# Mean nearest-neighbour distance, density and formation energy across crystals that contain cadmium

Using UPET with PET-OMAD-S, we calculated the mean nearest-neighbour distance, density and formation energy of 12 crystals that contain cadmium. The table summarises these values. The mean atomic mass follows from the formula and does not depend on the calculations.

| crystal | structure | mean nearest-neighbour distance (Å) | density (g/cm³) | mean atomic mass (u) | formation energy (eV/atom) |
|---|---|---|---|---|---|
| Sr2Cd5Pt5 | Amm2 | 2.81 | 11.54 | 142.7 | -0.4731 |
| CdHgAsBr | R3m | 2.63 | 6.29 | 117.0 | -0.2112 |
| CdPb5S6 | C2/m | 2.82 | 7.51 | 111.7 | -0.5405 |
| In4CdAs4S | R3m | 2.59 | 5.43 | 90.3 | -0.2725 |
| Sc2Zn2CdPt | Amm2 | 2.69 | 8.46 | 88.0 | -0.5687 |
| SrCaCd4As4 | C2/m | 2.77 | 6.00 | 87.7 | -0.6066 |
| Cd4HgS5 | P3m1 | 2.53 | 5.41 | 81.1 | -0.5444 |
| MgCd5Se3S3 | P3m1 | 2.53 | 4.88 | 76.6 | -0.7075 |
| CdSbS2Br | C2/m | 2.59 | 5.25 | 75.6 | -0.5747 |
| Be3CdTe2Se2 | Pm | 2.32 | 5.18 | 69.1 | -0.4864 |
| Mg3Cd3Se2S4 | P3m1 | 2.50 | 3.89 | 58.0 | -0.9720 |
| Cd2HgC3N6 | C2/m | 1.52 | 5.67 | 45.5 | 0.1698 |

Sr2Cd5Pt5 has the highest density of the table, 11.54 g/cm³. At the other end is Mg3Cd3Se2S4, with 3.89 g/cm³. There is a general tendency for the mean nearest-neighbour distance to be larger in crystals whose density is higher. Compare Cd2HgC3N6 with MgCd5Se3S3. Although the density of Cd2HgC3N6 (5.67 g/cm³) is higher than that of MgCd5Se3S3 (4.88 g/cm³), the mean nearest-neighbour distance of Cd2HgC3N6 (1.52 Å) is smaller than that of MgCd5Se3S3 (2.53 Å).